# A computational survey of heat capacity at 300 K, effective electron mass, estimated Vickers hardness and c-axis thermal expansion coefficient at 300 K in crystals of space group P3m1

Calculated values of the heat capacity at 300 K, effective electron mass, estimated Vickers hardness and c-axis thermal expansion coefficient at 300 K are presented for 7 crystals of space group P3m1. The calculations were carried out with VASP 6.6.1 at the PBEsol level.

| crystal | isobaric heat capacity at 300 K (J/(K·mol of atoms)) | electron mass (mₑ) | estimated Vickers hardness (GPa) | c-axis thermal expansion coefficient at 300 K (×10⁻⁶/K) |
|---|---|---|---|---|
| Al2GaAs3 | 22.5 | 0.1 | 6.1 | 4.5 |
| Al2GaAs2P | 22.1 | 0.3 | 6.5 | 4.2 |
| Ga2BP3 | 20.4 | 0.4 | 9.9 | 3.2 |
| Ga2InN3 | 18.6 | 0.1 | 12.0 | 3.1 |
| AlIn2N3 | 18.5 | 0.1 | 9.7 | 2.6 |
| Al4AsP3 | 21.1 | 0.3 | 6.4 | 2.5 |
| AlGaBP3 | 19.9 | 0.4 | 9.1 | 1.9 |

On the whole, the data show an inverse tendency, with a lower estimated Vickers hardness mostly found alongside a higher heat capacity at 300 K. Comparing Al2GaAs2P with Al4AsP3 illustrates a departure from the trend. With a heat capacity at 300 K of 22.1 J/(K·mol of atoms) against 21.1 J/(K·mol of atoms), Al2GaAs2P might be expected to follow the pattern, yet its estimated Vickers hardness of 6.5 GPa is higher than the 6.4 GPa found for Al4AsP3.